Calculated work function and density of states near the Fermi level for films with (100) faces

We calculated the work function and density of states near the Fermi level of 7 films with (100) faces with HSE06, using the unnamed plane-wave code. The table shows the results. The calculations used crystal structures that had been relaxed beforehand with r2SCAN.

| crystal | crystal structure | film | work function (eV) | DOS within 0.2 eV of the Fermi level (states/eV per atom) |
|---|---|---|---|---|
| VO2(100) | Pnma | 18.5 Å | 6.929 | 0.06 |
| Sr2Cu3O5(100) | Cmmm | 7.8 Å | 4.613 | 0.35 |
| In3SbTe2(100) | Immm | 8.6 Å | 4.482 | 0.22 |
| TaPd8(100) | I4/mmm | 4.1 Å | 4.372 | 0.44 |
| Ta8Pd(100) | I4/mmm | 19.3 Å | 3.821 | 0.68 |
| Nb8Au(100) | I4/mmm | 4.8 Å | 3.582 | 0.58 |
| BaPdSiGe2(100) | I4mm | 4.5 Å | 3.529 | 0.45 |

As a tendency, the work function decreases as the density of states near the Fermi level increases, so crystals with a higher density of states near the Fermi level mostly show a smaller work function. Ta8Pd(100) goes against this tendency: its density of states near the Fermi level is higher than that of BaPdSiGe2(100) (0.68 states/eV per atom against 0.45 states/eV per atom), yet its work function is larger (3.821 eV against 3.529 eV). The density of states near the Fermi level of Ta8Pd(100), 0.68 states/eV per atom, is the highest value in the table, and that of VO2(100), 0.06 states/eV per atom, is the lowest.